# Films that contain phosphorus: band gap and electron affinity

This entry recorded the band gap and electron affinity of 11 films that contain phosphorus. All values were calculated at the PBEsol level with VASP.

```
crystal            crystal structure                   film  band gap (eV)  electron affinity (eV)
Al2Ga3As2P3(100)                Imm2                  7.8 Å           1.05                   4.257
Al3Ga2P4N(010)                    Cm                  7.4 Å           1.41                   4.146
Ga4Sb2AsP(11-20)                   –  8 Å, P at the surface           0.78                   4.045
AlGa3As2P2(11-20)                R3m                  5.9 Å           0.24                   5.056
In3SbPN(11-20)                  P3m1                  8.1 Å           0.19                   4.434
AlIn4Sb2P3(010)                  R3m                  4.3 Å           1.57                   3.666
ZnSiP2(110)                    I-42d                  7.6 Å           0.84                   4.672
In6Sb2AsP3(010)                   Cm                 13.0 Å           0.64                   4.168
AlIn3P4(11-20)                  P3m1                  4.1 Å           2.00                   3.702
Li4PC2N3(110)                   Amm2                  8.0 Å           3.03                   1.887
NaLi5P2(11-20)                  P3m1                  8.6 Å           1.00                   2.546
```

The largest electron affinity was calculated for AlGa3As2P2(11-20), at 5.056 eV, and the smallest electron affinity for Li4PC2N3(110), at 1.887 eV. Crystals with a larger band gap tended to have a smaller electron affinity. Not every crystal followed this tendency. Al2Ga3As2P3(100), with a band gap of 1.05 eV, had a larger band gap than Ga4Sb2AsP(11-20) (0.78 eV), yet its electron affinity of 4.257 eV was larger than the 4.045 eV of Ga4Sb2AsP(11-20). Another exception was found for Al3Ga2P4N(010) and NaLi5P2(11-20). Although Al3Ga2P4N(010) had the larger band gap, at 1.41 eV compared with 1.00 eV for NaLi5P2(11-20), its electron affinity (4.146 eV) was larger than that of NaLi5P2(11-20) (2.546 eV). Averaged over the 4 crystals that contain arsenic, the electron affinity was 4.381 eV, and over the rest 3.579 eV.